# Computed work function and mean nearest-neighbour distance for films that contain germanium

The table holds 12 films that contain germanium. It lists their work function and mean nearest-neighbour distance. VASP was used to compute these with PBE.

| crystal | crystal structure | film | work function (eV) | mean nearest-neighbour distance (Å) |
|---|---|---|---|---|
| SrAlGe(11-20) | P-6m2 | 10.8 Å | 3.72 | 2.80 |
| GeSn(010) | – | 8 Å, Ge at the surface | 4.21 | 2.73 |
| HfTiGe2(010) | Amm2 | 3.8 Å | 4.13 | 2.67 |
| WMoSi2Ge2(100) | – | 8 Å, Ge at the surface | 4.42 | 2.62 |
| CaPd2Ge2(100) | I4/mmm | 8.7 Å | 4.04 | 2.61 |
| TiPdGe(10-10) | P-62m | 15.4 Å | 4.41 | 2.57 |
| PdGe(100) | Pnma | 8.8 Å | 4.54 | 2.52 |
| Rh3Ge2As(001) | – | 10 Å, As at the surface | 4.89 | 2.48 |
| Ir2SiGe(100) | P2_1 | 4.8 Å | 4.68 | 2.47 |
| NiPdGe2(100) | Pmn2_1 | 7.1 Å | 4.48 | 2.40 |
| NiPdSiGe(100) | Pmn2_1 | 5.2 Å | 4.47 | 2.34 |
| Ni3Si2Ge(100) | – | 8 Å, Ge at the surface | 4.69 | 2.32 |

The work function mostly falls as the mean nearest-neighbour distance grows. A few crystals may break this pattern. Compare Rh3Ge2As(001) with NiPdSiGe(100). The mean nearest-neighbour distance is larger for Rh3Ge2As(001), at 2.48 Å against 2.34 Å. The work function of Rh3Ge2As(001), 4.89 eV, is nevertheless larger than that of NiPdSiGe(100), 4.47 eV. The largest mean nearest-neighbour distance belongs to SrAlGe(11-20), with 2.80 Å. The smallest belongs to Ni3Si2Ge(100), with 2.32 Å.